This table covers 17 films with (11-20) faces. For each of them it gives the electron affinity, ionisation energy, band gap and surface energy. The values come from PBE calculations run in VASP 6.6.1.

```
crystal            crystal structure   film  electron affinity (eV)  ionisation energy (eV)  band gap (eV)  surface energy (J/m²)
SrCaTeS(11-20)                   R3m  6.6 Å                   2.737                   4.042           1.31                    0.7
SrCaCu2Sb2(11-20)              P-3m1  4.5 Å                   2.976                   3.963           0.99                    0.7
Mg4Te3Se(11-20)                 P3m1  9.0 Å                   3.350                   5.928           2.58                    0.3
LuYSe2F2(11-20)                 R-3m  4.0 Å                   3.621                   6.314           2.69                    0.4
Zn4CdTe2S3(11-20)                R3m  6.2 Å                   3.772                   5.642           1.87                    0.2
AlCuNCl(11-20)                  P3m1  9.7 Å                   3.788                   5.141           1.35                    0.7
Sn3TeSe2(11-20)                P-3m1  8.7 Å                   3.869                   4.630           0.76                    0.2
Ga2SbP(11-20)                   P3m1  8.3 Å                   3.870                   4.939           1.07                    0.3
Ga4InAs2P3(11-20)                R3m  8.0 Å                   3.929                   5.165           1.24                    0.5
CrAuO2(11-20)                   R-3m  9.1 Å                   4.052                   4.394           0.34                    1.2
LiAlS2(11-20)                    R3m  5.7 Å                   4.053                   6.112           2.06                    0.4
Al3Sb2As(11-20)                 P3m1  8.6 Å                   4.121                   4.979           0.86                    0.5
Cd5Se4S(11-20)                   R3m  6.5 Å                   4.197                   5.702           1.51                    0.3
Cd2AsCl(11-20)                  P3m1  6.8 Å                   4.235                   5.266           1.03                    0.1
Ga2AsN(11-20)                   P3m1  7.3 Å                   4.422                   4.974           0.55                    0.0
MnCdSe2(11-20)                   R3m  6.4 Å                   4.448                   4.761           0.31                    0.3
In2CO(11-20)                     R3m  3.7 Å                   4.594                   5.026           0.43                    0.7
```

The largest band gap in the table belongs to LuYSe2F2(11-20), with 2.69 eV. The smallest belongs to MnCdSe2(11-20), with 0.31 eV. Where the ionisation energy is higher, the band gap is mostly larger too. In2CO(11-20) does not fit this pattern when set beside SrCaTeS(11-20). Its ionisation energy is higher, 5.026 eV against 4.042 eV. Its band gap is smaller, 0.43 eV against 1.31 eV.